# Crystals of space group R3 that contain oxygen: Young's modulus, bulk modulus and volume per atom

For 18 crystals of space group R3 that contain oxygen, Young's modulus, bulk modulus and volume per atom as calculated with MACE-MPA-0 using MACE 0.3.16.

| crystal | Young's modulus (GPa) | bulk modulus (GPa) | volume per atom (Å³) |
|---|---|---|---|
| Na2VBiO6 | 78.25 | 83.84 | 12.5 |
| La2GaInO6 | 99.66 | 123.90 | 14.5 |
| Zn3TeO6 | 105.94 | 143.55 | 11.2 |
| LaScAlBiO6 | 132.25 | 135.47 | 13.3 |
| ScFe2BiO6 | 143.12 | 131.74 | 12.3 |
| Sc2SnPbO6 | 145.36 | 138.05 | 13.5 |
| Mg2NbGeO6 | 170.99 | 134.46 | 10.8 |
| Li2ZrWO6 | 179.60 | 111.27 | 11.3 |
| Ti2AlGaO6 | 181.39 | 180.01 | 10.1 |
| Al2FeRuO6 | 187.78 | 180.35 | 9.8 |
| Lu4AlGa3O12 | 195.79 | 179.31 | 11.6 |
| AlIn3O6 | 196.62 | 165.05 | 11.9 |
| ScTiAl2O6 | 237.77 | 184.25 | 9.8 |
| Al4GaIn3O12 | 237.93 | 178.99 | 10.3 |
| Ni3SO6 | 253.66 | 224.76 | 9.4 |
| Zn4SiGe3O12 | 256.89 | 193.11 | 9.6 |
| Sc2Al5InO12 | 258.54 | 187.01 | 9.9 |
| LuAl6GaO12 | 283.55 | 209.16 | 9.4 |

- LuAl6GaO12 tops the table in Young's modulus with 283.55 GPa, and Na2VBiO6 comes last with 78.25 GPa.
- Crystals with a higher Young's modulus mostly have a higher bulk modulus.
- Against the trend, Li2ZrWO6 has a higher Young's modulus than Zn3TeO6, 179.60 GPa against 105.94 GPa, while its bulk modulus of 111.27 GPa is lower than the 143.55 GPa of Zn3TeO6.
- Likewise, AlIn3O6 has a higher Young's modulus than Ti2AlGaO6 (196.62 GPa against 181.39 GPa) but a lower bulk modulus (165.05 GPa against 180.01 GPa).